Each row is one of 13 crystals of space group R-3m. The columns give the basal-plane thermal expansion coefficient at 300 K, shear modulus, entropy at 298 K and electronic permittivity. These were calculated in Quantum ESPRESSO with PBEsol.

| crystal | basal-plane thermal expansion coefficient at 300 K (×10⁻⁶/K) | shear modulus (GPa) | entropy at 298 K (J/(K·mol of atoms)) | electronic relative permittivity |
|---|---|---|---|---|
| NaHF2 | 44.0 | 10.7 | 22.11 | 1.7 |
| SrHgO2 | 10.6 | 15.2 | 31.08 | 3.8 |
| BaHgO2 | 8.0 | 11.8 | 34.74 | 3.7 |
| Ca2NCl | 14.2 | 42.1 | 25.42 | 4.7 |
| CuScO2 | 5.6 | 47.1 | 22.00 | 6.1 |
| Al4C3 | 5.3 | 114.9 | 12.68 | 8.1 |
| GaAlN2 | 8.8 | 179.9 | 14.68 | 6.4 |
| MgGeN2 | 8.9 | 152.4 | 14.64 | 6.3 |
| NaScO2 | 10.3 | 75.8 | 18.20 | 3.9 |
| LiRhO2 | 10.3 | 50.9 | 17.41 | 7.5 |
| CaCN2 | 13.5 | 19.6 | 17.88 | 3.5 |
| InAlN2 | 9.7 | 134.7 | 17.48 | 7.4 |
| NaYS2 | 12.4 | 31.8 | 30.29 | 5.4 |

Crystals with a higher shear modulus mostly have a higher electronic permittivity. GaAlN2 is an exception. Its shear modulus is higher than that of Al4C3 (179.9 GPa against 114.9 GPa). But its electronic permittivity is lower: 6.4 against 8.1. The largest value of the electronic permittivity is 8.1, for Al4C3. The smallest is 1.7, for NaHF2. The mean electronic permittivity is 7.3 for the crystals that contain aluminium. There are 3 of them. The mean for all other crystals is 4.7.